Values of Young's modulus, transverse speed of sound, longitudinal speed of sound and bulk modulus are given for 10 crystals that contain tin. All were calculated with LDA in SIESTA.

<table>
<tr><th>crystal</th><th>Young's modulus (GPa)</th><th>transverse speed of sound (km/s)</th><th>longitudinal speed of sound (km/s)</th><th>bulk modulus (GPa)</th></tr>
<tr><td>PtSn (CsCl type)</td><td>39.9</td><td>0.97</td><td>3.52</td><td>160</td></tr>
<tr><td>AuSn (NiAs type)</td><td>67.5</td><td>1.44</td><td>3.36</td><td>101</td></tr>
<tr><td>Sn2SbCl (P-6m2)</td><td>37.4</td><td>1.56</td><td>3.34</td><td>45</td></tr>
<tr><td>MgSnSeC (R3m)</td><td>36.8</td><td>1.71</td><td>3.93</td><td>52</td></tr>
<tr><td>SnSe (NiAs type)</td><td>56.9</td><td>1.87</td><td>3.64</td><td>53</td></tr>
<tr><td>SiSn (rock salt)</td><td>70.2</td><td>2.16</td><td>4.40</td><td>74</td></tr>
<tr><td>CaSnTe2 (P4/mmm)</td><td>66.9</td><td>2.18</td><td>3.88</td><td>49</td></tr>
<tr><td>CoSn (P6/mmm)</td><td>213.1</td><td>3.03</td><td>5.41</td><td>156</td></tr>
<tr><td>SiGeSn2O8 (I-4m2)</td><td>207.7</td><td>3.66</td><td>7.24</td><td>202</td></tr>
<tr><td>BaSnO3 (cubic perovskite)</td><td>265.6</td><td>3.87</td><td>6.48</td><td>160</td></tr>
</table>

Of all entries, BaSnO3 has the highest Young's modulus, 265.6 GPa, and MgSnSeC the lowest Young's modulus, 36.8 GPa. A higher transverse speed of sound mostly goes with a higher Young's modulus in this set. Against the trend, MgSnSeC, although its transverse speed of sound (1.71 km/s) is higher than that of PtSn (0.97 km/s), has a Young's modulus of 36.8 GPa, which is lower than the 39.9 GPa of PtSn.